The table holds calculated bulk modulus and volume per atom. It covers 9 crystals of space group R3m. The calculations used MACE-MPA-0 in MACE 0.3.16.

```
crystal      bulk modulus (GPa)  volume per atom (Å³)
CaMgPt3O8                118.64                  12.8
Zr2AuIrSn2               112.63                  22.4
Ga2In5N7                 120.48                  14.9
SrZrNi2Sb2                59.32                  22.9
CaHfO2                    71.10                  16.8
Al3Ga4InAs8               66.64                  24.3
Li4ZnAg2Sn                41.47                  16.9
In2SbP                    47.94                  31.2
InTlP2                    63.53                  27.3
```

In most cases a larger volume per atom goes with a lower bulk modulus. This is a tendency, not a law. Not every pair fits. For Al3Ga4InAs8 the volume per atom is 24.3 Å³ and the bulk modulus is 66.64 GPa. For Li4ZnAg2Sn they are 16.9 Å³ and 41.47 GPa. The bulk modulus of Al3Ga4InAs8 is higher, although its volume per atom is larger. Crystals that contain indium: 4 entries, mean volume per atom 24.4 Å³. All others: mean volume per atom 18.4 Å³.